## Computed values of Fermi velocity and density of states near the Fermi level for crystals of three elements

The following table contains Fermi velocity and density of states near the Fermi level for 7 crystals of three elements. The values were calculated with Elk 10.4.9 at the RPBE level. The crystal structures were relaxed beforehand with LDA. No calculation is required for the mean atomic mass, which is determined by the formula.

| crystal | mean atomic mass (u) | mean Fermi velocity (×10⁵ m/s) | DOS within 0.2 eV of the Fermi level (states/eV per atom) |
|---|---|---|---|
| MnFeCo (P3m1) | 56.6 | 3.0 | 1.351 |
| MnFePt (P3m1) | 102.0 | 3.2 | 1.301 |
| MnFeNi (P3m1) | 56.5 | 2.9 | 1.227 |
| MnFePd (P3m1) | 72.4 | 3.3 | 1.212 |
| GaSbN2 (P-4m2) | 54.9 | 4.2 | 0.380 |
| InAuPd2 (Heusler) | 131.2 | 9.3 | 0.365 |
| AuHgPd2 (Heusler) | 152.6 | 8.2 | 0.287 |

Of all entries, the Fermi velocity is highest for InAuPd2 (9.3 ×10⁵ m/s) and lowest for MnFeNi (2.9 ×10⁵ m/s). The Fermi velocity is mostly lower where the density of states near the Fermi level is higher. Against this trend, the Fermi velocity of MnFeCo (3.0 ×10⁵ m/s) is higher than that of MnFeNi (2.9 ×10⁵ m/s), even though the density of states near the Fermi level of MnFeCo (1.351 states/eV per atom) is higher than that of MnFeNi (1.227 states/eV per atom). Along MnFeNi 2.9 ×10⁵ m/s, MnFePd 3.3 ×10⁵ m/s, MnFePt 3.2 ×10⁵ m/s, where only one element changes down a group of the periodic table, the Fermi velocity neither rises nor falls consistently. Averaged over the 4 crystals that contain iron, the Fermi velocity is 3.1 ×10⁵ m/s. For the other crystals the average is 7.2 ×10⁵ m/s.